# Calculated maximum zone-centre phonon frequency without LO shift, bulk modulus and density of crystals of three elements

Table entries give the maximum zone-centre phonon frequency without LO shift, bulk modulus and density for 15 crystals of three elements. These values come from PET-OMat-S calculations carried out in UPET 0.3.1. The mean atomic mass requires no calculation of the crystal. It is fixed by the composition.

| crystal | structure | max. phonon at Γ, no LO shift (cm⁻¹) | bulk modulus (GPa) | density (g/cm³) | mean atomic mass (u) |
|---|---|---|---|---|---|
| KPb2Br5 | I4/mcm | 143 | 13 | 5.22 | 106.6 |
| SrLiP | P-62m | 330 | 43 | 3.08 | 41.8 |
| Sm2TeS2 | P-3m1 | 266 | 58 | 5.79 | 98.5 |
| Mn2Fe3Co7 | Fmmm | 284 | 65 | 9.08 | 57.5 |
| Si4Ge5Sn | I-4m2 | 388 | 65 | 4.22 | 59.4 |
| CuAuSn2 | Pmma | 191 | 72 | 9.48 | 124.5 |
| LaNi3Pb2 | P6/mmm | 212 | 86 | 10.08 | 121.6 |
| LaPd2Si | R-3m | 276 | 93 | 7.74 | 95.0 |
| Si5SnC4 | Cm | 1010 | 108 | 3.86 | 30.7 |
| Al2Ni7Sn2 | P-6m2 | 312 | 144 | 7.83 | 63.8 |
| Y2InN3 | P-3m1 | 552 | 151 | 6.54 | 55.8 |
| PbZrO3 | cubic perovskite | 517 | 155 | 7.84 | 69.3 |
| ZnSiN2 | R3m | 984 | 161 | 4.69 | 30.4 |
| AlGa2N3 | Imm2 | 687 | 175 | 5.07 | 34.7 |
| Sc4InN5 | R-3m | 630 | 186 | 5.12 | 36.5 |

The bulk modulus ranges from 13 GPa for KPb2Br5 to 186 GPa for Sc4InN5. A higher bulk modulus usually goes together with a higher maximum zone-centre phonon frequency without LO shift in this table. The tendency does not hold for LaNi3Pb2 and SrLiP. Of the two, LaNi3Pb2 has the higher bulk modulus, at 86 GPa compared with 43 GPa. Its maximum zone-centre phonon frequency without LO shift, however, is lower: 212 cm⁻¹ compared with 330 cm⁻¹. The tendency is broken once more by LaPd2Si in comparison with Si4Ge5Sn. Of the two, LaPd2Si shows the higher bulk modulus, 93 GPa as opposed to 65 GPa. Its maximum zone-centre phonon frequency without LO shift of 276 cm⁻¹ is lower than that of Si4Ge5Sn, which is 388 cm⁻¹.